**Computed surface energy and mean nearest-neighbour distance of films that contain ruthenium**

This entry collects surface energy and mean nearest-neighbour distance of 7 films that contain ruthenium, each obtained with PBE in VASP.

\begin{tabular}{lrrrr}
\hline
crystal & crystal structure & film & surface energy (J/m²) & mean nearest-neighbour distance (Å) \\
\hline
Ru2N(11-20) & R-3m & 5.5 Å & 0.781 & 1.8808 \\
NiRuSi4(101) & P4/mmm & 9.6 Å & 1.163 & 2.3503 \\
Ru2SiGe(001) & P2\_1 & 14.5 Å & 2.096 & 2.4158 \\
LaRu2P2(101) & I4/mmm & 3.8 Å & 1.500 & 2.4248 \\
Al2CuRu(110) & Cmme & 6.5 Å & 1.622 & 2.5221 \\
TiTaRu2(100) & Pmma & 6.7 Å & 2.269 & 2.6394 \\
ScRu(110) & CsCl type & 13.6 Å & 1.817 & 2.7501 \\
\hline
\end{tabular}

Crystals with a larger mean nearest-neighbour distance mostly have a higher surface energy as well, though not without exception. Al2CuRu(110) and Ru2SiGe(001) go against this tendency: Al2CuRu(110) has the larger mean nearest-neighbour distance (2.5221 Å against 2.4158 Å), yet its surface energy is lower (1.622 J/m² against 2.096 J/m²). The surface energy ranges from 0.781 J/m² for Ru2N(11-20) to 2.269 J/m² for TiTaRu2(100).